Here are distance to the site's neighbours and change in volume per atom for 9 point defects in crystals that contain silicon. Every value was calculated with TPSS, using VASP 6.6.1.

| crystal | crystal structure | defect | mean distance to neighbours (Å) | change in volume (%) |
|---|---|---|---|---|
| NiSi2 | I4/mmm | Al-doped, −0.75% biaxial strain in the (001) plane, cell of 24 atoms | 2.46 | 3.5 |
| Cr3Si | Pm-3n | 25% As | 2.53 | 1.1 |
| Si5Ge3 | R3m | 20% As | 2.46 | 3.3 |
| Fe11Si5 | Pm-3m | 20% Sb | 2.52 | 5.4 |
| Al2SiO5 | Pnnm | Sn-doped, cell of 32 atoms | 2.11 | 7.3 |
| CoNi4Si10 | I4/mmm | 10% As | 2.61 | 3.3 |
| CoSi2 | fluorite | 25% Cd | 2.52 | 13.7 |
| WMoSi2Ge2 | P4mm | 25% Ga | 2.68 | −0.1 |
| BaSi2 | P4_132 | Sb-doped, cell of 24 atoms | 2.74 | 3.1 |

Mostly, the crystals with a larger change in volume per atom show a smaller distance to the site's neighbours. Fe11Si5 with 20% Sb goes against this: its change in volume per atom is larger than that of Si5Ge3 with 20% As (5.4 % against 3.3 %), yet its distance to the site's neighbours is larger, 2.52 Å against 2.46 Å. Of all entries, Sb-doped BaSi2 shows the largest distance to the site's neighbours, 2.74 Å, and Sn-doped Al2SiO5 the smallest, 2.11 Å.